### Calculation results for films with (100) faces, ionisation energy and mean nearest-neighbour distance

The table lists the ionisation energy and mean nearest-neighbour distance of 15 films with (100) faces. All values were calculated with PBE in VASP 6.6.1.

```json
[
  {"crystal": "KLaPdO3(100)", "crystal structure": "C2/m", "film": "13.0 Å", "ionisation energy (eV)": 2.89, "mean nearest-neighbour distance (Å)": 2.2352},
  {"crystal": "TiBrCl(100)", "crystal structure": "P4/nmm", "film": "4.6 Å", "ionisation energy (eV)": 3.53, "mean nearest-neighbour distance (Å)": 2.5721},
  {"crystal": "MgAgSb(100)", "crystal structure": "P4/nmm", "film": "4.5 Å", "ionisation energy (eV)": 3.53, "mean nearest-neighbour distance (Å)": 2.8532},
  {"crystal": "LiBeAs(100)", "crystal structure": "–", "film": "9 Å, Li at the surface", "ionisation energy (eV)": 4.23, "mean nearest-neighbour distance (Å)": 2.3758},
  {"crystal": "Pb5SeS4(100)", "crystal structure": "C2/m", "film": "6.2 Å", "ionisation energy (eV)": 4.67, "mean nearest-neighbour distance (Å)": 2.7460},
  {"crystal": "NbVO4(100)", "crystal structure": "I-4m2", "film": "3.9 Å", "ionisation energy (eV)": 4.71, "mean nearest-neighbour distance (Å)": 1.8964},
  {"crystal": "Si2SnC3(100)", "crystal structure": "Imm2", "film": "9.7 Å", "ionisation energy (eV)": 5.11, "mean nearest-neighbour distance (Å)": 1.8974},
  {"crystal": "Nb2O5(100)", "crystal structure": "C2/m", "film": "13.0 Å", "ionisation energy (eV)": 5.82, "mean nearest-neighbour distance (Å)": 1.8656},
  {"crystal": "ZrHfS4(100)", "crystal structure": "I-4m2", "film": "5.1 Å", "ionisation energy (eV)": 6.27, "mean nearest-neighbour distance (Å)": 2.4251},
  {"crystal": "NbVO5(100)", "crystal structure": "Pmn2_1", "film": "9.3 Å", "ionisation energy (eV)": 6.78, "mean nearest-neighbour distance (Å)": 1.7487},
  {"crystal": "Cd3Br4F2(100)", "crystal structure": "I4/mmm", "film": "12.2 Å", "ionisation energy (eV)": 6.99, "mean nearest-neighbour distance (Å)": 2.4434},
  {"crystal": "Ga2O3(100)", "crystal structure": "C2/m", "film": "18.2 Å", "ionisation energy (eV)": 7.01, "mean nearest-neighbour distance (Å)": 1.8881},
  {"crystal": "HfSnO4(100)", "crystal structure": "Cmmm", "film": "6.8 Å", "ionisation energy (eV)": 7.68, "mean nearest-neighbour distance (Å)": 2.0163},
  {"crystal": "MgSiO3(100)", "crystal structure": "C2/m", "film": "12.6 Å", "ionisation energy (eV)": 7.70, "mean nearest-neighbour distance (Å)": 1.7189},
  {"crystal": "SiO2(100)", "crystal structure": "rutile", "film": "4.2 Å", "ionisation energy (eV)": 8.89, "mean nearest-neighbour distance (Å)": 1.7044}
]
```

In most pairs of crystals, the one with the larger mean nearest-neighbour distance has the lower ionisation energy. Cd3Br4F2(100) is an exception. Its mean nearest-neighbour distance is larger than that of NbVO4(100), 2.4434 Å against 1.8964 Å. Yet its ionisation energy is higher, 6.99 eV against 4.71 eV. The ionisation energy is highest for SiO2(100) and lowest for KLaPdO3(100). The values are 8.89 eV and 2.89 eV. The crystals that contain silicon number 3. They have a mean ionisation energy of 7.23 eV. For the rest it is 5.34 eV.